Calculated band gaps for crystals that contain aluminium

For 9 crystals that contain aluminium, the table reports the band gaps. These are calculated values: SIESTA 5.4.2 was used with PBE+D3 throughout. The geometries were not relaxed with the method used for the values here, but with LDA. Please keep in mind that the mean atomic mass follows from the formula alone and did not come out of the calculations. As a rule, PBE+D3 gives band gaps that lie below the measured ones.

```
crystal,band gap (eV),mean atomic mass (u)
Al2BiAs (R3m),0.00,84.47
AlGaIn2Sb4 (Pmm2),0.38,101.67
Al3Ga4As7 (Cm),1.38,63.16
GaAl3As4 (R3m),1.45,56.29
AlP (zinc blende),1.55,28.98
AlGa2InO6 (R3),2.91,37.72
Al2GaInO6 (R3),3.34,33.45
Al3InO6 (R3),3.94,29.18
AlN (wurtzite),4.50,20.49
```

Of all crystals in the table, AlN has the largest band gap (4.50 eV) and Al2BiAs the smallest (0.00 eV). As a general tendency, the band gap is smaller where the mean atomic mass is higher. Al2GaInO6 and AlP go against this tendency. The mean atomic mass of Al2GaInO6 (33.45 u) is higher than that of AlP (28.98 u), yet its band gap (3.34 eV) is larger than the band gap of AlP (1.55 eV). The mean atomic mass hardly separates AlP (28.98 u) from Al3InO6 (29.18 u), whereas the band gap does: 1.55 eV for AlP and 3.94 eV for Al3InO6.